Lattice parameter a, Debye temperature and density of states near the Fermi level in a set of crystals of the Cu3Au type

In this example we look at 6 crystals of the Cu3Au type. For each of them the table gives the lattice parameter a, Debye temperature and density of states near the Fermi level, all calculated with LDA using the unnamed code.

| crystal | a (Å) | elastic Debye temperature (K) | DOS within 0.2 eV of the Fermi level (states/eV per atom) |
|---|---|---|---|
| VPt3 | 3.8428 | 364.69 | 1.059 |
| TiPt3 | 3.8731 | 366.22 | 0.434 |
| ThPt3 | 4.1536 | 220.44 | 0.544 |
| ThRh3 | 4.0394 | 339.57 | 0.826 |
| NbPt3 | 3.9276 | 305.16 | 1.310 |
| TaPt3 | 3.9274 | 273.70 | 1.245 |

- Of all the crystals listed, TiPt3 has the highest Debye temperature (366.22 K) and ThPt3 the lowest (220.44 K).
- The lattice parameter a and the Debye temperature generally move in opposite directions here: where the lattice parameter a is larger, the Debye temperature is usually lower.
- We should not expect the rule to hold for every pair. For ThRh3 and TaPt3, the lattice parameter a values are 4.0394 Å and 3.9274 Å, so ThRh3 has the larger one, but the Debye temperature values are 339.57 K and 273.70 K, and the Debye temperature of ThRh3 is higher.
- If we follow one element down its group while keeping everything else fixed, as in VPt3 364.69 K, NbPt3 305.16 K, TaPt3 273.70 K, the Debye temperature goes down at each step.